Crystals that contain strontium: bulk modulus and band gap

This table gives calculated values of the bulk modulus and band gap for 8 crystals that contain strontium, obtained with HSE06 in the unnamed code.

```
crystal,bulk modulus (GPa),band gap (eV)
SrAgGe3 (I4mm),62.0,0.000
SrCuAuGe2 (I-4m2),77.1,0.000
SrCuGe3 (I4mm),66.9,0.000
SrAuGe3 (I4mm),71.8,0.000
BaSr2CaSb2O (I4mm),36.1,1.511
SrMnWO6 (P312),109.8,3.855
SrMnTeO6 (P312),109.7,4.024
SrNiF6 (R-3m),55.9,4.104
```

Knowing the band gap of a crystal in this table does not allow a useful estimate of its bulk modulus. Of the crystals listed, SrMnWO6 has the highest bulk modulus, 109.8 GPa, and BaSr2CaSb2O has the lowest, 36.1 GPa.